Below are 7 point defects in crystals that contain bromine. For each one, VASP 6.6.1 calculations at the PBE0 level give the maximum gap near the Fermi level and maximum atomic spin moment shown. You start from structures that were already relaxed with PBE.

```
crystal     crystal structure                                               defect  max. gap near the Fermi level (eV)  max. spin moment of an atom (μB)
Li3BrCl2                 P3m1                                             12.5% Se                                 4.2                             0.519
Cs2BrCl                  R-3m                           Se-doped, cell of 28 atoms                                 2.6                             0.514
Rb2PtBr6                Fm-3m                         Br vacancy, cell of 35 atoms                                 2.4                             0.494
Na4Br3Cl                Pm-3m                                             16.7% Te                                 2.5                             0.462
Cs2SnI3Br3               Fmm2                           Te-doped, cell of 36 atoms                                 1.8                             0.462
K3BrCl2                 P-6m2  K vacancy (next to 3 Br and 3 Cl), cell of 23 atoms                                 5.7                             0.240
Na3BrO                  Pm-3m                                                25% S                                 2.8                             0.238
```

Of all entries, Li3BrCl2 with 12.5% Se shows the largest maximum atomic spin moment (0.519 μB) and Na3BrO with 25% S the smallest (0.238 μB). In this table the maximum atomic spin moment does not follow the maximum gap near the Fermi level in any clear way.